**Density of states near the Fermi level and Young's modulus of crystals that contain oxygen**

Below are 10 crystals that contain oxygen with their density of states near the Fermi level and Young's modulus. The values come from PBE calculations run in the unnamed code.

| crystal | DOS within 0.2 eV of the Fermi level (states/eV per atom) | Young's modulus (GPa) |
|---|---|---|
| CaLaTa2O6 (Fm-3m) | 0.346 | 92.05 |
| HfNbO4 (Cmmm) | 0.489 | 233.58 |
| RbKCu2O3 (R-3m) | 0.514 | 17.24 |
| Ga2CO (P3m1) | 0.130 | 151.16 |
| IrMoO5 (Amm2) | 0.278 | 212.71 |
| Ba2ZrNbO6 (P4/mmm) | 0.234 | 225.13 |
| TaSO (Cmmm) | 0.502 | 212.51 |
| CaLaAl2O6 (Fm-3m) | 0.501 | 242.63 |
| KHf2TiO6 (Fm-3m) | 0.351 | 207.26 |
| NbGeO4 (Cmmm) | 0.249 | 297.36 |

The Young's modulus is highest for NbGeO4, at 297.36 GPa, and lowest for RbKCu2O3, at 17.24 GPa. The Young's modulus does not follow the density of states near the Fermi level in any consistent way here. Of the crystals listed, 3 contain niobium. Their mean Young's modulus is 252.02 GPa, while the remaining crystals average 162.22 GPa. These are calculated crystals, and the calculations do not show that all of them can be made. Some have never existed outside of paper.